We collect here the density of states near the Fermi level and volume per atom of 17 crystals of space group P-6m2 that contain cadmium. PBEsol calculations in VASP provide every value.

```
crystal,DOS within 0.2 eV of the Fermi level (states/eV per atom),volume per atom (Å³)
Cd4Sb2Se,0.159,33.1
Cd4P2Se,0.062,27.0
Y2In3Cd3,0.553,25.9
Cd3AsP,0.096,25.1
LaGaCd,0.827,24.4
Y2Al3Cd3,0.560,23.6
Zr4AlCd,0.857,20.7
Zr4CdGeC2,0.509,17.0
Cd3Ge3B2C2,0.326,15.3
Ti4AlCdC2,0.526,14.1
In2CdSnO6,0.099,13.8
HfIn2CdO6,0.111,13.8
ZnCdO2,0.024,13.6
Mn3Cd2Fe3,1.260,13.0
Ga2CdSnO6,0.107,12.7
Al2CdSnO6,0.111,12.3
Al2CdSiO6,0.060,11.2
```

ZnCdO2 has the lowest density of states near the Fermi level of the set and Mn3Cd2Fe3 the highest, with 0.024 states/eV per atom and 1.260 states/eV per atom. In this set, the volume per atom does not follow the density of states near the Fermi level in any recognizable way.